**Basal-plane lattice thermal conductivity at 300 K and band gap calculated for crystals that contain titanium**

For 10 crystals that contain titanium, we calculated the basal-plane lattice thermal conductivity at 300 K and band gap with PBEsol, using the unnamed plane-wave code. The results are collected in the table below. The mean atomic mass needs no calculation, since it follows from the chemical formula alone. Whether each of these crystals can actually be made is not shown by such calculations. Some of them are known only on paper.

| crystal | structure | basal-plane lattice thermal conductivity at 300 K (W/(m K)) | band gap (eV) | mean atomic mass (u) |
|---|---|---|---|---|
| MgTiO3 | R3c | 11.4 | 3.474 | 24.0 |
| MgTiN2 | R-3m | 10.5 | 0.291 | 25.0 |
| TiSnO4 | I4_1md | 6.3 | 1.696 | 38.4 |
| Zr2TiGeO8 | I-4 | 6.1 | 3.216 | 35.9 |
| Ba2TiSnO6 | P4mm | 6.1 | 2.595 | 53.7 |
| TiGeO4 | I4_1/a | 5.9 | 2.685 | 30.7 |
| Ba2HfTiO6 | P4mm | 5.9 | 2.504 | 59.7 |
| HfTiGe2O8 | I-4 | 5.9 | 2.696 | 41.6 |
| Ba3TiSn2O9 | P-3m1 | 5.6 | 2.692 | 56.1 |
| Ba2ZrTiO6 | P4mm | 5.1 | 2.415 | 51.0 |

- The mean atomic mass and the basal-plane lattice thermal conductivity at 300 K broadly move in opposite directions: a higher mean atomic mass usually goes with a lower basal-plane lattice thermal conductivity at 300 K.
- Ba2HfTiO6 runs against this trend. Its mean atomic mass is higher than that of Ba2ZrTiO6 (59.7 u against 51.0 u), yet its basal-plane lattice thermal conductivity at 300 K is higher (5.9 W/(m K) against 5.1 W/(m K)).
- The same kind of deviation appears for Ba2TiSnO6 relative to TiGeO4, since Ba2TiSnO6 combines a higher mean atomic mass (53.7 u, compared with 30.7 u) with a higher basal-plane lattice thermal conductivity at 300 K (6.1 W/(m K), compared with 5.9 W/(m K)).
- The basal-plane lattice thermal conductivity at 300 K ranges from 5.1 W/(m K) for Ba2ZrTiO6 to 11.4 W/(m K) for MgTiO3.
- The 4 crystals that contain barium have a mean basal-plane lattice thermal conductivity at 300 K of 5.7 W/(m K), the others one of 7.7 W/(m K).